This brief covers 10 crystals of three elements. For each, it gives density of states near the Fermi level, formation energy and volume per atom. The values come from PBEsol calculations run in GPAW 26.7.0.

```
crystal          structure  DOS within 0.2 eV of the Fermi level (states/eV per atom)  formation energy (eV/atom)  volume per atom (Å³)
ZrCu2P2              P-3m1                                                      0.144                       −0.73                  15.1
HfTiGe2             P4/mmm                                                      0.294                       −0.55                  18.3
Cu3AuSn4              C2/m                                                      0.317                       −0.11                  19.4
TaMoN2            P6_3/mmc                                                      0.328                       −0.85                  10.2
TaZnO3    cubic perovskite                                                      0.347                       −1.91                  12.4
Al4CoPt             P4/mmm                                                      0.480                       −0.51                  16.1
Lu2MgAl            Heusler                                                      0.548                       −0.24                  22.4
Fe3Co2Ni              Cmmm                                                      0.916                        0.01                  11.1
MnFe3Co2             P-3m1                                                      0.969                        0.05                  11.0
V3Ge4Sn              P-43m                                                      1.074                        0.80                  23.6
```

The formation energy and the density of states near the Fermi level tend to rise together. Crystals with a higher formation energy mostly have a higher density of states near the Fermi level. HfTiGe2 and TaZnO3 form an exception. HfTiGe2 has a higher formation energy (−0.55 eV/atom against −1.91 eV/atom). Its density of states near the Fermi level is lower all the same (0.294 states/eV per atom against 0.347 states/eV per atom). For density of states near the Fermi level, V3Ge4Sn leads with 1.074 states/eV per atom. ZrCu2P2 comes last with 0.144 states/eV per atom. Mean density of states near the Fermi level: 0.788 states/eV per atom for the 3 crystals that contain cobalt, 0.436 states/eV per atom for all others.